## Debye temperature, formation energy and longitudinal speed of sound for a set of crystals of space group C2

Calculations with PET-MAD-S 1.6 in UPET give the Debye temperature, formation energy and longitudinal speed of sound of the 11 crystals of space group C2 listed here.

\begin{tabular}{lrrr}
\hline
crystal & elastic Debye temperature (K) & formation energy (eV/atom) & longitudinal speed of sound (km/s) \\
\hline
Ge3SnF8 & 167 & -2.2518 & 2.39 \\
Ta2Nb2PN3 & 580 & -0.9931 & 6.85 \\
Al2Cu2TeS3 & 335 & -0.8125 & 5.25 \\
Mg2ZnCd2HgTe6 & 170 & -0.6882 & 3.29 \\
In2Cu2SeS3 & 257 & -0.6319 & 4.41 \\
Mg4CdHg5Te10 & 138 & -0.5965 & 2.96 \\
CdCu2SnSe2S2 & 237 & -0.4975 & 4.14 \\
Ga3In2As5 & 284 & -0.4082 & 4.39 \\
Cd2Hg3Te4Se & 139 & -0.3772 & 2.86 \\
Ga2In4Sb3As2P & 241 & -0.2872 & 4.00 \\
Zn3CuSiSn3P8 & 361 & -0.2429 & 5.35 \\
\hline
\end{tabular}

Among these crystals, the formation energy is highest for Zn3CuSiSn3P8 and lowest for Ge3SnF8, at -0.2429 eV/atom and -2.2518 eV/atom respectively. In this table, the longitudinal speed of sound and the formation energy show no clear relation to each other.